## Calculated maximum atomic spin moment, density of states near the Fermi level and work function for films with (001) faces

The table lists the maximum atomic spin moment, density of states near the Fermi level and work function of 8 films with (001) faces, calculated with PW91 in GPAW. The structures were relaxed beforehand with PBE, a different method.

| crystal | crystal structure | film | max. spin moment of an atom (μB) | DOS within 0.2 eV of the Fermi level (states/eV per atom) | work function (eV) |
|---|---|---|---|---|---|
| MnSi(001) | P2_13 | 6.8 Å | 2.735 | 0.592 | 4.33 |
| Ga2Fe5B3(001) | – | 7 Å, Ga at the surface | 1.774 | 0.682 | 4.27 |
| FeB(001) | – | 7 Å, B at the surface | 1.722 | 0.812 | 4.99 |
| FeMo2(001) | – | 13 Å, Mo at the surface | 2.191 | 0.918 | 4.96 |
| FeReMo(001) | – | 13 Å, Re at the surface | 2.225 | 1.010 | 5.33 |
| Co(001) | fcc | 8.8 Å | 1.855 | 1.177 | 4.66 |
| CoNiPt(001) | – | 13 Å, Pt at the surface | 1.927 | 1.243 | 5.04 |
| Co2Ni2AuPt(001) | – | 13 Å, Au at the surface | 1.873 | 1.294 | 5.11 |

The work function says little about the maximum atomic spin moment in this set of crystals.